The table below lists mean nearest-neighbour distance and surface energy for 18 films with (11-20) faces, calculated with PET-OMAD-S in UPET.

```
crystal           crystal structure    film  mean nearest-neighbour distance (Å)  surface energy (J/m²)
BN(11-20)                  wurtzite  12.8 Å                               1.5199                   2.49
MgSiN2(11-20)                  P3m1   9.3 Å                               1.7692                   0.92
Al2O3(11-20)                    R3m   9.1 Å                               1.8023                   1.65
TiSi3C4(11-20)                 P3m1   4.7 Å                               1.8374                   2.41
YScAlN3(11-20)                 P3m1   9.5 Å                               2.0455                   2.05
V2SiC(11-20)                   R-3m   4.3 Å                               2.0670                   2.66
Si4GeC(11-20)                  P3m1   3.6 Å                               2.0670                   0.81
ZrNbCN(11-20)                  P3m1   6.2 Å                               2.0964                   3.00
WN(11-20)                   WC type   7.2 Å                               2.1153                   1.93
AlGa3InP5(11-20)                R3m   5.9 Å                               2.3528                   0.87
Ga2SbAs(11-20)                 P3m1   4.2 Å                               2.4562                   0.45
ZnSnTeSe(11-20)                 R3m   4.1 Å                               2.5477                   0.12
Zn4CdTe5(11-20)                 R3m   4.3 Å                               2.5835                   0.25
NaAuSe(11-20)              P6_3/mmc   8.8 Å                               2.5950                   0.14
CdPbSeS(11-20)                  R3m   8.3 Å                               2.5988                   0.36
AuSbTe2(11-20)                  R3m   4.1 Å                               2.6809                   0.40
Ge2SnPb(11-20)                  R3m   8.9 Å                               2.6864                   0.67
Pb2TeS(11-20)                  R-3m   4.4 Å                               2.7863                   0.25
```

Of all entries, Pb2TeS(11-20) shows the largest mean nearest-neighbour distance and BN(11-20) the smallest: 2.7863 Å against 1.5199 Å. Mean nearest-neighbour distance generally runs against surface energy: crystals whose surface energy is higher mostly have a smaller mean nearest-neighbour distance. ZrNbCN(11-20) and MgSiN2(11-20) do not fit this pattern. Surface energy is higher for ZrNbCN(11-20) (3.00 J/m² against 0.92 J/m²), while its mean nearest-neighbour distance is larger (2.0964 Å against 1.7692 Å).